### Fermi velocity and density of states near the Fermi level across elemental crystals

The table lists Fermi velocity and density of states near the Fermi level for 14 elemental crystals. All values were calculated with PBE in CP2K. These calculations start from structures relaxed with PBEsol.

| crystal | structure | mean Fermi velocity (×10⁵ m/s) | DOS within 0.2 eV of the Fermi level (states/eV per atom) |
|---|---|---|---|
| Pd | hcp | 2.555 | 2.273 |
| Ni | fcc | 3.046 | 1.544 |
| Fe | bcc | 4.217 | 0.898 |
| Mn | fcc | 4.244 | 1.442 |
| Ta | hcp | 5.195 | 1.219 |
| Rh | fcc | 6.244 | 1.264 |
| Ru | hcp | 6.643 | 0.787 |
| Ru | fcc | 7.042 | 1.037 |
| Ga | Cmce | 7.653 | 0.203 |
| Li | bcc | 8.426 | 0.477 |
| Au | hcp | 12.736 | 0.304 |
| Sn | I4_1/amd | 13.104 | 0.460 |
| Ag | fcc | 14.428 | 0.259 |
| Cd | fcc | 15.154 | 0.344 |

For Fermi velocity, Cd leads with 15.154 ×10⁵ m/s. Pd comes last with 2.555 ×10⁵ m/s. The trend is negative. A higher Fermi velocity usually comes with a lower density of states near the Fermi level. Compare Rh with Fe. The Fermi velocity of Rh is higher, at 6.244 ×10⁵ m/s against 4.217 ×10⁵ m/s. The density of states near the Fermi level of Rh is higher, at 1.264 states/eV per atom against 0.898 states/eV per atom. This breaks the trend.